We calculated the maximum shift of a host atom, defect formation energy and outward shift of the neighbours of 7 indium vacancies. The method was SevenNet-0, and the program was SevenNet. The results are in the table.

| crystal | crystal structure | defect | max. shift of a host atom (Å) | defect formation energy (eV) | mean outward shift of neighbours (Å) |
|---|---|---|---|---|---|
| InBP2 | R3m | In vacancy, cell of 27 atoms | 0.77 | -2.72 | -0.382 |
| AlInP2 | R3m | In vacancy, cell of 27 atoms | 0.47 | 2.39 | -0.412 |
| AlIn4Sb3As2 | R3m | In vacancy (site 3 of 4), cell of 29 atoms | 0.41 | 1.09 | -0.397 |
| AlIn2Sb3 | P3m1 | In vacancy (site 1 of 4), cell of 35 atoms | 0.36 | 1.16 | -0.357 |
| AlIn5N6 | P3m1 | In vacancy (site 1 of 5), cell of 35 atoms | 0.28 | 6.24 | 0.181 |
| Al3InO6 | R3 | In vacancy, cell of 39 atoms | 0.22 | 6.67 | 0.092 |
| ScAl2InO6 | R3 | In vacancy, cell of 39 atoms | 0.19 | 7.15 | 0.140 |

We saw a tendency in the table. Where the defect formation energy was higher, the maximum shift of a host atom was mostly smaller. An exception appeared with the In vacancy in AlInP2. Its defect formation energy of 2.39 eV exceeded the 1.09 eV of the In vacancy in AlIn4Sb3As2. Its maximum shift of a host atom of 0.47 Å was nonetheless larger than that of the In vacancy in AlIn4Sb3As2, which was 0.41 Å. The maximum shift of a host atom was largest for the In vacancy in InBP2 (0.77 Å) and smallest for the In vacancy in ScAl2InO6 (0.19 Å).